## Calculated elastic constant C12 and volume per atom for crystals of the WC type

Below you will find elastic constant C12 and volume per atom of 8 crystals of the WC type. The numbers come from PBE calculations run in the unnamed code. Expect the PBE densities to run slightly low, since volumes from PBE are usually slightly larger than measured.

| crystal | C12 (GPa) | volume per atom (Å³) |
|---|---|---|
| ZrTe | 57.5 | 24.250 |
| NbP | 110.1 | 16.045 |
| NbC | 165.1 | 11.640 |
| NbAs | 90.4 | 17.718 |
| CaEu | 14.7 | 42.259 |
| CoCu | 149.4 | 11.500 |
| HfMn | 89.2 | 18.256 |
| NbN | 204.0 | 10.945 |

The volume per atom is largest for CaEu, at 42.259 Å³, and smallest for NbN, at 10.945 Å³. In most cases a larger volume per atom goes along with a lower elastic constant C12. The trend breaks for NbC and CoCu. With 11.640 Å³ against 11.500 Å³, the volume per atom of NbC is larger, while its elastic constant C12 of 165.1 GPa is higher than the 149.4 GPa of CoCu. In NbN 10.945 Å³, NbP 16.045 Å³, NbAs 17.718 Å³, where only one element changes down a group, the volume per atom increases step by step. If we split the table, the 4 crystals that contain niobium come to 14.087 Å³ on average for volume per atom, and the remaining ones to 24.066 Å³.